**Results for crystals of space group Cmc2_1: volume per atom, lattice parameter c and refractive index**

My calculations with PBE in VASP 6.6.1 gave the volume per atom, lattice parameter c and refractive index of the 9 crystals of space group Cmc2_1 shown in the table.

| crystal | volume per atom (Å³) | c (Å) | long-wavelength refractive index |
|---|---|---|---|
| Al2BN3 | 8.9 | 4.68 | 2.175 |
| ScAl2N3 | 11.7 | 5.02 | 2.333 |
| Al2InN3 | 12.2 | 5.25 | 2.354 |
| Si2N2O | 12.2 | 4.90 | 1.833 |
| Ti2N2O | 16.7 | 5.47 | 2.448 |
| Si2P2O | 19.0 | 5.90 | 2.716 |
| Hf2N2O | 20.3 | 5.83 | 2.057 |
| Si2As2O | 21.0 | 6.15 | 2.929 |
| ZnCd2S3 | 23.9 | 6.64 | 2.459 |

The refractive index ranges from 1.833 for Si2N2O to 2.929 for Si2As2O. In general I found that a higher refractive index goes together with a larger lattice parameter c, but not in every case. For ScAl2N3 and Hf2N2O, the relation is reversed. The refractive index of ScAl2N3 is higher (2.333 against 2.057), but its lattice parameter c is smaller (5.02 Å against 5.83 Å). Averaged over the 6 crystals that contain nitrogen, the refractive index is 2.200. For the remaining crystals the average is 2.701. Although the refractive index of Ti2N2O (2.448) hardly differs from that of ZnCd2S3 (2.459), the lattice parameter c is 5.47 Å in one case and 6.64 Å in the other. For Si2N2O 1.833, Si2P2O 2.716, Si2As2O 2.929, where only one element changes down a group, I found that the refractive index goes up with each step.